# Density of states near the Fermi level and change in volume per atom computed for point defects in crystals that contain niobium

We used the unnamed code with PBEsol to calculate the density of states near the Fermi level and change in volume per atom of 17 point defects in crystals that contain niobium, and the table summarizes what came out.

```
crystal     crystal structure                      defect  DOS within 0.4 eV of the Fermi level (states/eV per atom)  change in volume (%)
Nb                        bcc                    12.5% As                                                        0.7                −2.708
Ta5NbC3                    Cm                       10% V                                                        0.4                −1.596
TaNbC2                   R-3m  Mn-doped, cell of 28 atoms                                                        0.4                −1.191
Nb3Au2                 I4/mmm   V-doped, cell of 25 atoms                                                        0.7                −0.978
Nb3Sb                   Pm-3n  Ge-doped, cell of 32 atoms                                                        0.8                −0.874
Nb2InC               P6_3/mmc  Mo-doped, cell of 32 atoms                                                        0.4                −0.527
Nb3Pt                   Pm-3n  Cu-doped, cell of 32 atoms                                                        1.1                −0.443
TaNbAsP                  Imm2  Si-doped, cell of 36 atoms                                                        0.2                −0.195
NbAu2                  P6/mmm  Ta-doped, cell of 27 atoms                                                        0.4                −0.011
TaNb2N3                 P-6m2                     8.33% O                                                        0.1                 0.128
TaNb3PN3                   Pm   O-doped, cell of 32 atoms                                                        0.2                 0.199
NbMoN2                  P-6m2                     6.25% C                                                        0.4                 0.202
Nb2Al3Cu             P6_3/mmc                    16.7% Pd                                                        0.4                 0.590
Nb2GaC               P6_3/mmc  Hf-doped, cell of 32 atoms                                                        0.4                 0.594
Ta2NbWMo2                Cmm2  Sn-doped, cell of 24 atoms                                                        0.7                 0.844
TaNbMo4P6                  Cm  As-doped, cell of 24 atoms                                                        0.4                 0.941
Nb2AlMo2C3           P6_3/mmc                     4.17% P                                                        0.5                 1.164
```

We see no clear connection between the density of states near the Fermi level and the change in volume per atom among these crystals. Averaged over the 4 crystals that contain molybdenum, the change in volume per atom is 0.788 %, whereas the remaining crystals average −0.539 %.